# Table: electronic permittivity, minimum direct gap, lattice parameter a and birefringence of crystals of space group I-4 that contain oxygen

Calculated values of electronic permittivity, minimum direct gap, lattice parameter a and birefringence for 14 crystals of space group I-4 that contain oxygen are given below. All runs used r2SCAN in the unnamed code.

```json
[
  {"crystal": "YV2GaO8", "electronic relative permittivity": 5.4, "minimum direct gap (eV)": 2.277, "a (Å)": 4.8153, "birefringence, extraordinary less ordinary index": -0.189},
  {"crystal": "GaPO4", "electronic relative permittivity": 2.4, "minimum direct gap (eV)": 5.839, "a (Å)": 4.9062, "birefringence, extraordinary less ordinary index": 0.010},
  {"crystal": "SnSiO4", "electronic relative permittivity": 2.5, "minimum direct gap (eV)": 4.212, "a (Å)": 5.2465, "birefringence, extraordinary less ordinary index": 0.013},
  {"crystal": "LaYV2O8", "electronic relative permittivity": 4.6, "minimum direct gap (eV)": 3.324, "a (Å)": 5.1149, "birefringence, extraordinary less ordinary index": -0.080},
  {"crystal": "AlPO4", "electronic relative permittivity": 2.1, "minimum direct gap (eV)": 6.500, "a (Å)": 4.9967, "birefringence, extraordinary less ordinary index": 0.003},
  {"crystal": "LiPbBO4", "electronic relative permittivity": 4.2, "minimum direct gap (eV)": 2.160, "a (Å)": 4.8131, "birefringence, extraordinary less ordinary index": 0.078},
  {"crystal": "YScV2O8", "electronic relative permittivity": 5.1, "minimum direct gap (eV)": 2.936, "a (Å)": 4.9414, "birefringence, extraordinary less ordinary index": -0.127},
  {"crystal": "YV2InO8", "electronic relative permittivity": 5.0, "minimum direct gap (eV)": 2.514, "a (Å)": 4.9650, "birefringence, extraordinary less ordinary index": -0.115},
  {"crystal": "LiGeBO4", "electronic relative permittivity": 2.9, "minimum direct gap (eV)": 5.846, "a (Å)": 4.4962, "birefringence, extraordinary less ordinary index": 0.011},
  {"crystal": "YV2AlO8", "electronic relative permittivity": 5.1, "minimum direct gap (eV)": 2.463, "a (Å)": 4.7793, "birefringence, extraordinary less ordinary index": -0.146},
  {"crystal": "LiSiBO4", "electronic relative permittivity": 2.6, "minimum direct gap (eV)": 7.887, "a (Å)": 4.3905, "birefringence, extraordinary less ordinary index": 0.011},
  {"crystal": "BeTeO4", "electronic relative permittivity": 2.9, "minimum direct gap (eV)": 3.769, "a (Å)": 4.9113, "birefringence, extraordinary less ordinary index": 0.036},
  {"crystal": "BPO4", "electronic relative permittivity": 2.5, "minimum direct gap (eV)": 8.473, "a (Å)": 4.3516, "birefringence, extraordinary less ordinary index": 0.007},
  {"crystal": "LuYV2O8", "electronic relative permittivity": 4.7, "minimum direct gap (eV)": 3.056, "a (Å)": 4.9988, "birefringence, extraordinary less ordinary index": -0.103}
]
```

In most cases, a crystal with a higher electronic permittivity showed a smaller minimum direct gap. Against this tendency, the minimum direct gap of YScV2O8 (2.936 eV) was larger than that of LiPbBO4 (2.160 eV), even though YScV2O8 had the higher electronic permittivity (5.1 against 4.2). LiSiBO4 and GaPO4 also went against the trend. LiSiBO4 had the higher electronic permittivity of the two (2.6 against 2.4), but its minimum direct gap was larger, at 7.887 eV against 5.839 eV for GaPO4.